### Computed maximum gap near the Fermi level, substitution energy and maximum atomic spin moment for a set of nitrogen-doped crystals

For 10 nitrogen-doped crystals we collect here the maximum gap near the Fermi level, substitution energy and maximum atomic spin moment, obtained from calculations with PBE in the unnamed plane-wave code.

```
crystal      crystal structure                                                              defect  max. gap near the Fermi level (eV)  substitution energy (eV)  max. spin moment of an atom (μB)
MgO                     I4/mmm  N-doped, +0.8% biaxial strain in the (001) plane, cell of 54 atoms                                3.58                      5.98                             0.534
Sc2O3                     C2/m                                           N-doped, cell of 30 atoms                                2.19                      5.44                             0.561
SiO2                        P1                                           N-doped, cell of 24 atoms                                4.00                      5.29                             0.509
Mg2TiGeO6                   R3                                           N-doped, cell of 40 atoms                                1.86                      5.24                             0.554
HfO2                    Pca2_1                                           N-doped, cell of 24 atoms                                2.90                      5.22                             0.591
ZrHf3O8                     P1                                           N-doped, cell of 24 atoms                                2.60                      5.21                             0.592
V2Cd2O7                   C2/m                                           N-doped, cell of 33 atoms                                1.57                      4.80                             0.435
MgZnCd2S2O2               Amm2                                           N-doped, cell of 32 atoms                                0.88                      4.05                             0.310
SrAg4PbO4                   C2                                           N-doped, cell of 30 atoms                                1.24                      3.96                             0.439
HfZnFe2O6                   R3                                           N-doped, cell of 40 atoms                                0.43                      3.70                             3.515
```

Of the crystals in the table, N-doped SiO2 has the largest maximum gap near the Fermi level, at 4.00 eV, and N-doped HfZnFe2O6 the smallest, at 0.43 eV. As a rule, crystals with a higher substitution energy also tend to have a larger maximum gap near the Fermi level, though the tendency is not strict.

The tendency breaks down for N-doped Sc2O3 and N-doped HfO2: N-doped Sc2O3 has the higher substitution energy of the two (5.44 eV against 5.22 eV), yet its maximum gap near the Fermi level (2.19 eV) is smaller than that of N-doped HfO2 (2.90 eV). For N-doped Mg2TiGeO6 and N-doped ZrHf3O8, the substitution energy values are 5.24 eV and 5.21 eV, respectively, so N-doped Mg2TiGeO6 has the higher substitution energy. Its maximum gap near the Fermi level of 1.86 eV is nevertheless smaller than the 2.60 eV of N-doped ZrHf3O8, which again goes against the tendency. Defect energies are for neutral defects, with atoms exchanged with the pure elements.